## Calculated substitution energy, maximum gap near the Fermi level and distance to the site's neighbours of aluminium-doped crystals

Here you find 9 aluminium-doped crystals with their substitution energy, maximum gap near the Fermi level and distance to the site's neighbours, each calculated with r2SCAN in GPAW.

```
crystal,crystal structure,defect,substitution energy (eV),max. gap near the Fermi level (eV),mean distance to neighbours (Å)
Ru4Si3Ge,R3,"Al-doped, cell of 32 atoms",-0.8,0.2,2.73
SiGe5,C2/m,"Al-doped, cell of 24 atoms",0.4,0.3,2.45
SiGe3,P3m1,"Al-doped, cell of 36 atoms",0.4,0.3,2.45
Si7Ge,I-42m,"Al-doped, cell of 32 atoms",0.9,0.5,2.44
Si2Ge,P3m1,"Al-doped, cell of 24 atoms",0.8,0.6,2.44
HfSiC2,R3m,"Al-doped, cell of 28 atoms",0.7,1.6,2.11
SnC,zinc blende,"Al-doped, cell of 32 atoms",-0.8,1.2,2.06
Si3GeO8,Cmmm,"Al-doped, cell of 24 atoms",0.9,4.7,1.87
C,diamond,"Al-doped, cell of 32 atoms",7.1,3.6,1.81
```

Al-doped Ru4Si3Ge has the largest distance to the site's neighbours in the table, 2.73 Å, and Al-doped C has the smallest, 1.81 Å. In general, a larger distance to the site's neighbours goes with a smaller maximum gap near the Fermi level in this table. Al-doped HfSiC2 does not fit this tendency: its distance to the site's neighbours is larger than that of Al-doped SnC (2.11 Å against 2.06 Å), yet its maximum gap near the Fermi level is larger, 1.6 eV against 1.2 eV. Each defect carries no charge. Atoms that enter or leave the crystal come from or go to the pure elements.